GPAW was used with GLLB-SC to calculate the band gap and effective electron mass of 13 crystals of space group Amm2. The table gives the results. The crystal structures were relaxed beforehand with PBE. The mean atomic mass comes from the formula alone. No calculation is needed for it.

```
crystal     band gap (eV)  electron mass (mₑ)  mean atomic mass (u)
AlGa3As3P             1.4                0.08                  61.5
Ga3InN4               1.5                0.12                  47.5
Mg3Cd5Te8             2.2                0.14                 103.5
Mg2Zn2SeS3            3.8                0.24                  44.3
Ag5PS4Cl2             2.6                0.25                  64.1
Al4AsP3               2.4                0.32                  34.5
PbZrO3                4.8                0.41                  69.3
Cd2SeSO8              4.4                0.48                  38.7
SrHfO3                6.8                0.62                  62.8
SrZrO3                6.5                0.80                  45.4
SrTiO3                4.0                0.84                  36.7
Ba2ZrTiO6             5.1                0.99                  51.0
BaTiO3                4.4                1.01                  46.6
```

In effective electron mass, BaTiO3 leads the table with 1.01 mₑ. AlGa3As3P comes last with 0.08 mₑ. In most pairs of crystals, the one with the larger band gap also has the larger effective electron mass. SrHfO3 and BaTiO3 break the tendency. With 6.8 eV, the band gap of SrHfO3 is larger than the 4.4 eV of BaTiO3. Its effective electron mass, 0.62 mₑ, is smaller than the 1.01 mₑ of BaTiO3. PbZrO3 and SrTiO3 form another exception. PbZrO3 has the larger band gap, 4.8 eV against 4.0 eV. Its effective electron mass is nonetheless smaller, 0.41 mₑ against 0.84 mₑ. The crystals that contain titanium number 3. They have a mean effective electron mass of 0.95 mₑ. For the rest it is 0.35 mₑ. One element moves down a group in the series SrTiO3 0.84 mₑ, SrZrO3 0.80 mₑ, SrHfO3 0.62 mₑ. The effective electron mass goes down every time.

Whether all of these crystals can be made is not shown by such calculations. Some have never been more than hypothetical.